Table of minimum direct gap, mean nearest-neighbour distance and density for crystals that contain ruthenium

I calculated the minimum direct gap, mean nearest-neighbour distance and density of 12 crystals that contain ruthenium with LAK, using VASP 6.6.1, and collected the results in the table below. The mean atomic mass follows from the chemical formula alone, so it is not a computed result.

| crystal | structure | minimum direct gap (eV) | mean atomic mass (u) | mean nearest-neighbour distance (Å) | density (g/cm³) |
|---|---|---|---|---|---|
| TaRuBi | half-Heusler | 0.97 | 164 | 2.75 | 12.72 |
| TaRuSb | half-Heusler | 2.22 | 135 | 2.69 | 11.13 |
| TaRuAs | half-Heusler | 1.29 | 119 | 2.60 | 11.00 |
| TaRuP | half-Heusler | 1.88 | 104 | 2.54 | 10.26 |
| RuGe | P2_13 | 0.34 | 87 | 2.47 | 9.69 |
| Ru4SiGe3 | R3 | 0.35 | 81 | 2.44 | 9.31 |
| RuSb2 | Pnnm | 0.72 | 115 | 2.69 | 8.44 |
| RuSi | P2_13 | 0.48 | 65 | 2.39 | 8.03 |
| RuAs2 | Pnnm | 1.03 | 84 | 2.50 | 7.93 |
| Al2Ru | Fddd | 1.36 | 52 | 2.59 | 6.13 |
| RuP2 | Pnnm | 1.21 | 54 | 2.28 | 6.03 |
| RuP4 | P2_1/c | 1.34 | 45 | 2.22 | 4.67 |

The mean nearest-neighbour distance and the minimum direct gap do not follow each other in any clear way here. The mean minimum direct gap comes to 1.59 eV over the 4 crystals that contain tantalum, and to 0.85 eV over all others. In this table TaRuSb reaches the largest minimum direct gap, 2.22 eV, while RuGe has the smallest minimum direct gap, 0.34 eV.